This table gives the minimum direct gaps of 12 crystals that contain gallium. The figures were calculated, using PBEsol within SIESTA 5.4.2. The geometries used here come from an earlier relaxation with PBE. The mean atomic mass in the table is not a calculated result. It follows directly from the chemical formula.

```
crystal            mean atomic mass (u)  minimum direct gap (eV)
GaInN2 (Pna2_1)                      53                    0.560
Ga2S3 (Cc)                           47                    1.548
AlGa5P6 (P3m1)                       47                    1.322
AlGaWO6 (P-42_1m)                    42                    1.083
Al3Ga3In2N8 (Pm)                     39                    1.043
AlGa5N6 (P3m1)                       38                    1.989
Sc2GaN3 (Immm)                       34                    1.646
Sc2AlGa2N5 (I4mm)                    33                    0.286
Sc3GaO6 (R-3)                        30                    4.304
MgScGaO4 (R3m)                       29                    3.023
GaPO4 (C222_1)                       27                    4.298
GaPO4 (P3_121)                       27                    4.386
```

As a general trend, a crystal with a larger minimum direct gap tends to have a lower mean atomic mass. Compare Ga2S3 with Sc2AlGa2N5. The minimum direct gap is 1.548 eV for Ga2S3 and 0.286 eV for Sc2AlGa2N5, so Ga2S3 has the larger minimum direct gap, but its mean atomic mass is higher: 47 u against 33 u. If we separate out the 5 crystals that contain oxygen, their mean minimum direct gap comes to 3.419 eV, compared with 1.199 eV for the rest. The largest minimum direct gap in the table belongs to GaPO4 (P3_121), at 4.386 eV, and the smallest to Sc2AlGa2N5, at 0.286 eV.